### Calculated volume per atom and density of crystals of space group P-3m1

This table holds the volume per atom and density for 17 crystals of space group P-3m1. None of it is measured: the numbers were computed with PET-OMat-S+D3(BJ), using UPET 0.3.1. Unlike the other columns, the mean atomic mass is simply worked out from the formula.

| crystal | volume per atom (Å³) | density (g/cm³) | mean atomic mass (u) |
|---|---|---|---|
| MgH2O2 | 7.9 | 2.4 | 11.7 |
| RbK3Cr2O8 | 18.8 | 2.7 | 31.1 |
| CaMg2N2 | 12.9 | 3.0 | 23.3 |
| CsK2ScV2O8 | 16.3 | 3.5 | 34.7 |
| CaMg2Se3 | 21.7 | 4.2 | 54.3 |
| Sc2AlN3 | 10.2 | 4.3 | 26.5 |
| PSe | 19.5 | 4.7 | 55.0 |
| Sn5Se2S8 | 23.1 | 4.8 | 67.2 |
| HfSn2S6 | 22.3 | 5.0 | 67.6 |
| Al2GaN3 | 8.6 | 5.3 | 27.6 |
| Zr2SN2 | 14.3 | 5.6 | 48.5 |
| AsSe | 22.4 | 5.7 | 76.9 |
| Sb2Se3 | 26.9 | 5.9 | 96.1 |
| Mg3Bi2 | 27.2 | 6.0 | 98.2 |
| LaYO3 | 14.8 | 6.2 | 55.2 |
| LaLuAl2O6 | 12.3 | 6.3 | 46.4 |
| PtSn2Se6 | 23.3 | 7.2 | 100.7 |

The mean atomic mass and the volume per atom mostly rise together here, with a few crystals out of step. For Zr2SN2 and RbK3Cr2O8 the rule breaks down. The mean atomic mass is 48.5 u for Zr2SN2 and 31.1 u for RbK3Cr2O8, while the volume per atom is 14.3 Å³ for Zr2SN2 and 18.8 Å³ for RbK3Cr2O8, so the volume per atom of Zr2SN2 is smaller. For the 3 entries that contain aluminium, the mean volume per atom comes to 10.4 Å³. For all other entries it is 19.4 Å³. No crystal in the table has a volume per atom above that of Mg3Bi2 (27.2 Å³) or below that of MgH2O2 (7.9 Å³).